The surface energy, minimum direct gap and mean nearest-neighbour distance in this table rest on calculations with r2SCAN in the unnamed plane-wave code and cover 14 films that contain potassium.

| crystal | crystal structure | film | surface energy (J/m²) | minimum direct gap (eV) | mean nearest-neighbour distance (Å) |
|---|---|---|---|---|---|
| K2ZnCdBi2(11-20) | P-6m2 | 9.6 Å | 0.35 | 0.87 | 2.956 |
| KHgAs(11-20) | P6_3/mmc | 9.0 Å | 0.36 | 1.05 | 2.787 |
| K2PtC2(11-20) | P-3m1 | 5.2 Å | 0.32 | 1.12 | 2.005 |
| K2O(110) | antifluorite | 11.2 Å | 0.40 | 1.51 | 2.682 |
| KBiS2(11-20) | R-3m | 12.3 Å | 0.35 | 2.24 | 2.742 |
| KAuS(100) | Cmcm | 9.4 Å | 0.23 | 2.39 | 2.605 |
| KLaTi2O6(100) | I-42m | 8.2 Å | 1.09 | 2.70 | 1.999 |
| K2Ge2Pb2O7(10-10) | P-3 | 10.0 Å | 0.67 | 2.83 | 1.955 |
| KSbO3(10-11) | R-3 | 13.6 Å | 0.73 | 3.22 | 2.092 |
| KLaTiO4(100) | P4/nmm | 7.6 Å | 0.91 | 3.42 | 2.094 |
| KCSN(010) | Pbcm | 9.9 Å | 0.21 | 4.76 | 1.706 |
| K2TiF6(10-10) | P-3m1 | 9.9 Å | 0.25 | 5.47 | 2.058 |
| KClO3(010) | P2_1/m | 11.2 Å | 0.24 | 5.67 | 1.735 |
| K2SiF6(110) | Fm-3m | 11.4 Å | 0.23 | 7.95 | 1.930 |

The minimum direct gap and the mean nearest-neighbour distance mostly run in opposite directions: a larger minimum direct gap usually comes with a smaller mean nearest-neighbour distance. Compared with K2PtC2(11-20), KAuS(100) has a larger minimum direct gap (2.39 eV against 1.12 eV) and still a mean nearest-neighbour distance that is larger (2.605 Å against 2.005 Å). At 7.95 eV, the minimum direct gap of K2SiF6(110) is the largest in the table. The smallest minimum direct gap belongs to K2ZnCdBi2(11-20), with 0.87 eV.